Listed below are the maximum shift of a host atom and outward shift of the neighbours of 10 point defects in crystals that contain copper. All values were obtained from MEAM calculations in LAMMPS.

```
crystal,crystal structure,defect,max. shift of a host atom (Å),mean outward shift of neighbours (Å)
CuPd3,I4/mmm,"Pd vacancy (site 2 of 2), cell of 31 atoms",0.058,-0.039
CuPt,R-3m,"Pt vacancy, cell of 31 atoms",0.046,-0.028
NiCu7,Fm-3m,"Cu vacancy (next to 12 Cu), cell of 31 atoms",0.016,-0.016
Cu3Pt,Cu3Au type,"Cu vacancy, cell of 31 atoms",0.055,-0.014
Cu,hcp,"Cu vacancy, cell of 35 atoms",0.014,-0.005
Co2Cu,I4/mmm,"Cu vacancy, cell of 26 atoms",0.022,-0.003
Cu3Pd,P4/mmm,"Pd vacancy, −2% biaxial strain in the (001) plane, cell of 31 atoms",0.035,-0.001
NiCu2,Immm,"Ni vacancy, cell of 26 atoms",0.019,0.003
Ni2Cu7,P-31m,"Ni vacancy, cell of 26 atoms",0.040,0.005
CuPd,CsCl type,"Pd-on-Cu antisite, cell of 32 atoms",0.090,0.090
```

No clear relation between the outward shift of the neighbours and the maximum shift of a host atom is apparent in this table. Grouping the table by whether the crystals contain palladium gives a mean maximum shift of a host atom of 0.061 Å for those 3 crystals and 0.030 Å for the others.